**Data for crystals of space group R3m: longitudinal speed of sound, minimum optical phonon frequency and elastic constant C13**

Calculations with PBEsol in GPAW were performed for 13 crystals of space group R3m, and the resulting longitudinal speed of sound, minimum optical phonon frequency and elastic constant C13 are collected in the table below.

```
crystal	longitudinal speed of sound (km/s)	min. optical phonon at Γ (cm⁻¹)	C13 (GPa)
VGaC2	7.14	153.6	110.9
CaSiGe	5.92	150.0	25.9
MoSiC2	8.11	134.2	121.7
CaLi4MgSi2	5.60	117.8	25.4
Ga2CS	6.01	98.3	40.0
Be3CdSe3S	5.21	84.1	47.0
GaBSbAs	5.32	69.4	35.3
Zn3CdSe3S	4.33	55.5	42.4
ScCdPS	4.64	43.9	52.1
SnPbTeS	3.59	35.4	40.6
Hg2SeS	3.09	22.2	40.1
Cd5Te4Se	3.29	21.2	30.1
LiAuI2	2.35	17.6	16.7
```

Crystals with a higher longitudinal speed of sound mostly have a higher minimum optical phonon frequency as well. This does not hold for MoSiC2 and VGaC2. The longitudinal speed of sound of MoSiC2 is higher (8.11 km/s against 7.14 km/s), but its minimum optical phonon frequency is lower (134.2 cm⁻¹ against 153.6 cm⁻¹). A mean minimum optical phonon frequency of 134.0 cm⁻¹ is found for the 3 crystals that contain silicon, compared with 60.1 cm⁻¹ for the rest.